What follows is a table of 10 crystals that contain sulfur. The minimum direct gaps in it were calculated at the revPBE level with SIESTA. Before these calculations, the structures had been relaxed with a different method, PBE. The mean atomic mass column needs no calculation at all, since the formula fixes it.

```
crystal    structure  mean atomic mass (u)  minimum direct gap (eV)
BaHfSO2         P4mm                 75.98                      2.9
Sr2ScS3F        I4mm                 47.91                      1.9
Pb4SeS3         R-3m                125.49                      0.6
Pb2SeS        P4/mmm                131.36                      0.5
BaTiSO2           Pm                 49.85                      1.8
Zn2CdSeS2       Imm2                 64.38                      1.5
HgPbSeS          R3m                129.71                      0.9
KNaH2S2           Pm                 21.37                      3.1
Mg3ZnS4         Cmmm                 33.32                      1.7
MgPbSeS          R3m                 85.63                      1.3
```

If you sort by minimum direct gap, KNaH2S2 comes out on top with 3.1 eV and Pb2SeS at the bottom with 0.5 eV. On the whole, mean atomic mass and minimum direct gap move in opposite directions here. Where the mean atomic mass is higher, the minimum direct gap is usually smaller. Compare BaHfSO2 with Mg3ZnS4. Although BaHfSO2 has the higher mean atomic mass, 75.98 u against 33.32 u, its minimum direct gap of 2.9 eV is larger than that of Mg3ZnS4, 1.7 eV.